The table lists the maximum gap near the Fermi level and maximum atomic spin moment of 9 point defects in crystals that contain silicon. We calculate all values with r2SCAN+D3(BJ)-ATM in the unnamed code. The crystal structures come from a prior relaxation with r2SCAN.

```
crystal	crystal structure	defect	max. gap near the Fermi level (eV)	max. spin moment of an atom (μB)
SiGe5N8	I-4	N vacancy (next to 2 Ge and 1 Si), cell of 27 atoms	0.90	0.099
TiSiC2	P3m1	P-doped, cell of 48 atoms	0.73	0.115
Th2SiGeO8	I-4m2	B-doped, cell of 48 atoms	4.55	0.172
SiGeO4	C2	12.5% Al	4.43	0.235
MgSiP2	I-42d	Ge-doped, cell of 40 atoms	0.70	0.251
ZnAg2SiTe4	I-4	I-doped, cell of 40 atoms	0.42	0.294
YScSi2O7	C2	Bi-doped, cell of 33 atoms	2.92	0.348
SiGe3O8	P2/m	Ge vacancy (site 2 of 2), cell of 47 atoms	2.70	0.661
Si2Ge3SnN8	Pm	Ge vacancy (site 3 of 3), cell of 27 atoms	1.14	0.702
```

In this set, the maximum atomic spin moment does not follow the maximum gap near the Fermi level in any evident way. The 4 crystals that contain oxygen have a mean maximum gap near the Fermi level of 3.65 eV, and the remaining ones a mean maximum gap near the Fermi level of 0.78 eV. Of all entries, B-doped Th2SiGeO8 shows the largest maximum gap near the Fermi level, at 4.55 eV, while I-doped ZnAg2SiTe4 shows the smallest maximum gap near the Fermi level, at 0.42 eV.